A table of films that contain thallium and their band gap and mean nearest-neighbour distance

This table collects 10 films that contain thallium together with their band gap and mean nearest-neighbour distance. The values come from calculations with PBEsol, run in GPAW 26.7.0.

```
crystal          crystal structure                     film  band gap (eV)  mean nearest-neighbour distance (Å)
TlSn2SbO6(010)                Amm2                    5.8 Å            2.7                                 2.01
KTlO(010)                     C2/m                    3.6 Å            1.7                                 2.43
TlS(100)                    I4/mcm                    7.7 Å            1.3                                 2.69
TlBiCl4(010)                  Cmmm                   10.1 Å            1.9                                 2.77
TlBiTeSe(11-20)                R3m                    4.4 Å            1.2                                 2.82
Li2TlCd(110)                 F-43m                    4.8 Å            0.0                                 2.86
InTlTe2(101)                I4/mcm                    5.4 Å            0.9                                 2.90
Tl2SnPbTe4(100)               C2/m                   14.8 Å            0.0                                 3.02
NaTl(001)                    Fd-3m                    5.6 Å            0.0                                 3.24
Sr2Tl3Bi3(111)                   –  12 Å, Tl at the surface            0.0                                 3.36
```

The mean nearest-neighbour distance runs from 2.01 Å for TlSn2SbO6(010) up to 3.36 Å for Sr2Tl3Bi3(111). As a general tendency, the mean nearest-neighbour distance is smaller where the band gap is larger. The trend is not followed by TlBiCl4(010) and KTlO(010). The band gap of TlBiCl4(010) is larger (1.9 eV, against 1.7 eV for KTlO(010)), while the mean nearest-neighbour distance of TlBiCl4(010), at 2.77 Å, is larger than the 2.43 Å of KTlO(010).